**Table of mean nearest-neighbour distance and Poisson's ratio for crystals that contain phosphorus**

The table lists mean nearest-neighbour distance and Poisson's ratio for 12 crystals that contain phosphorus. All values were calculated with PBEsol in GPAW 26.7.0.

| crystal | structure | mean nearest-neighbour distance (Å) | Poisson's ratio |
|---|---|---|---|
| LuYP2O8 | I-4m2 | 1.6754 | 0.3066 |
| CdGeP2 | I-42d | 2.3899 | 0.2864 |
| AlInSbP | R3m | 2.4836 | 0.2843 |
| AlP | wurtzite | 2.3688 | 0.2839 |
| Al2InP3 | Imm2 | 2.3910 | 0.2831 |
| Al2AsP | R3m | 2.3948 | 0.2735 |
| Al8As5P3 | Pm | 2.4085 | 0.2728 |
| LiCrPBr | P3m1 | 2.5106 | 0.2678 |
| Nb2AsP | Imm2 | 2.5412 | 0.2616 |
| CaAlPO | P6_3mc | 2.0560 | 0.2562 |
| InBSbP | R3m | 2.1867 | 0.2485 |
| RuP2 | Pnnm | 2.2728 | 0.2140 |

Across this table, knowing the Poisson's ratio of a crystal says little about its mean nearest-neighbour distance. Of the crystals in the table, LuYP2O8 has the highest Poisson's ratio, at 0.3066. The lowest Poisson's ratio belongs to RuP2, at 0.2140.